A survey of crystals of space group P6_3mc by calculated formation energy, maximum atomic spin moment and volume per atom

Calculations with PBE+U in VASP supply the formation energy, maximum atomic spin moment and volume per atom of the 11 crystals of space group P6_3mc gathered in the following table. The mean atomic mass is given by the chemical formula alone and was not calculated.

| crystal | mean atomic mass (u) | formation energy (eV/atom) | max. spin moment of an atom (μB) | volume per atom (Å³) |
|---|---|---|---|---|
| GdAl3BC2 | 39 | -0.113 | 6.9 | 13.54 |
| LiEuGa | 76 | -0.246 | 6.8 | 25.15 |
| Li4EuLu3Sn4 | 98 | -0.565 | 6.7 | 23.30 |
| MnTl6O4 | 122 | -0.945 | 4.5 | 28.54 |
| Cs3K3MnO4 | 58 | -1.395 | 4.5 | 23.54 |
| KFeTe2O6 | 45 | -1.687 | 4.3 | 16.66 |
| ScMn3CuO8 | 31 | -2.124 | 3.4 | 10.99 |
| YCr3HgO8 | 44 | -2.218 | 2.6 | 12.72 |
| RbKCrF6 | 32 | -2.972 | 2.0 | 16.82 |
| Cs3VF8 | 50 | -2.964 | 0.0 | 20.50 |
| Ba3VBO7 | 49 | -3.049 | 0.0 | 17.32 |

In general, a larger maximum atomic spin moment goes together with a higher formation energy, though not in every case. One exception is RbKCrF6: its maximum atomic spin moment is larger than that of Cs3VF8 (2.0 μB against 0.0 μB), yet its formation energy, -2.972 eV/atom, is lower than that of Cs3VF8, -2.964 eV/atom.